# Table of ionisation energy, minimum direct gap and electron affinity for films with (10-11) faces

The table below lists the ionisation energy, minimum direct gap and electron affinity of 15 films with (10-11) faces. All values were calculated with r2SCAN in the unnamed code.

| crystal | crystal structure | film | ionisation energy (eV) | minimum direct gap (eV) | electron affinity (eV) |
|---|---|---|---|---|---|
| Li2Nb2SeO5(10-11) | – | 9 Å, Se at the surface | 6.95 | 2.525 | 4.498 |
| Zr2Ge4SeO11(10-11) | – | 12 Å, Se at the surface | 6.39 | 2.727 | 3.713 |
| MgGeO3(10-11) | R-3 | 4.1 Å | 5.60 | 3.751 | 2.089 |
| Si(10-11) | P6_3/mmc | 4.4 Å, H-capped | 5.26 | 2.229 | 3.287 |
| TiZnO3(10-11) | R-3 | 12.5 Å | 6.95 | 3.284 | 3.695 |
| Hf2CN4(10-11) | P-3m1 | 11.3 Å | 5.74 | 3.208 | 2.691 |
| SrMg2As2(10-11) | P-3m1 | 13.5 Å | 3.95 | 2.053 | 2.111 |
| Zr2Ge4SO11(10-11) | – | 12 Å, S at the surface | 6.71 | 2.985 | 3.772 |
| MgZn2N2(10-11) | P-3m1 | 5.1 Å | 3.76 | 0.550 | 3.257 |
| Sc2O3(10-11) | P-3m1 | 10.3 Å | 3.59 | 1.849 | 1.745 |
| LiNbO3(10-11) | – | 9 Å, O at the surface | 7.61 | 4.230 | 3.458 |
| ZnGeO3(10-11) | R-3 | 4.1 Å | 6.76 | 2.960 | 3.923 |
| KSbO3(10-11) | R-3 | 18.2 Å | 5.02 | 3.206 | 1.814 |
| ZrGe2O6(10-11) | P-31m | 12.4 Å | 7.38 | 3.822 | 3.628 |
| Ag6TeO6(10-11) | R-3 | 10.0 Å | 5.58 | 0.532 | 5.130 |

Crystals with a higher ionisation energy tended to have a larger minimum direct gap as well. This did not hold for Li2Nb2SeO5(10-11) and MgGeO3(10-11). The ionisation energy of Li2Nb2SeO5(10-11) was higher, 6.95 eV against 5.60 eV, yet its minimum direct gap was smaller, 2.525 eV against 3.751 eV.

Another exception was Zr2Ge4SeO11(10-11) compared with KSbO3(10-11). With 6.39 eV, Zr2Ge4SeO11(10-11) had the higher ionisation energy (against 5.02 eV for KSbO3(10-11)), yet we obtained a smaller minimum direct gap for Zr2Ge4SeO11(10-11), 2.727 eV against 3.206 eV. For the 3 crystals that contain magnesium, the mean ionisation energy came to 4.44 eV, compared with 6.16 eV for all the others. Of all the crystals in the table, LiNbO3(10-11) had the highest ionisation energy (7.61 eV), and Sc2O3(10-11) had the lowest ionisation energy (3.59 eV).